## Calculated maximum zone-centre phonon frequency without LO shift and elastic constant C13 for crystals that contain platinum

Each of the 13 crystals that contain platinum in the table was calculated with PET-OMat-S in UPET, and the columns give the maximum zone-centre phonon frequency without LO shift and elastic constant C13 that came out.

| crystal | max. phonon at Γ, no LO shift (cm⁻¹) | C13 (GPa) |
|---|---|---|
| Ni4PdPt (R-3m) | 241.81 | 34.2 |
| Al6NiPt (P-6m2) | 383.78 | 55.6 |
| TaMn6PtN2 (P4/mmm) | 602.39 | 67.9 |
| Fe3Co2Pt (P-3m1) | 257.80 | 96.2 |
| Co9Ni2Pt (P4/mmm) | 255.22 | 117.3 |
| Fe3Ni2Pt (P4/mmm) | 265.71 | 132.6 |
| Fe4CoNi2Pt (P4mm) | 247.17 | 132.7 |
| Al6CoPtRu4 (P4/mmm) | 359.65 | 133.3 |
| Ag2PtIr3 (P4mm) | 192.96 | 134.7 |
| Al3CoCuPt (P4mm) | 361.05 | 136.9 |
| Fe2CoPt (R3m) | 261.68 | 138.1 |
| FeNi7Pt6 (P4/mmm) | 243.48 | 184.8 |
| FePt9 (P-6m2) | 270.21 | 185.7 |

The elastic constant C13 spans the range from 34.2 GPa for Ni4PdPt to 185.7 GPa for FePt9. Taken side by side, the maximum zone-centre phonon frequency without LO shift and the elastic constant C13 of these crystals scatter without a clear pattern. A similar maximum zone-centre phonon frequency without LO shift does not mean a similar elastic constant C13. Ni4PdPt and FeNi7Pt6 have 241.81 cm⁻¹ and 243.48 cm⁻¹ for the maximum zone-centre phonon frequency without LO shift, but 34.2 GPa and 184.8 GPa for the elastic constant C13. Not all of these crystals need be possible to make. Calculations like these cannot settle that, and some of the structures exist only on paper.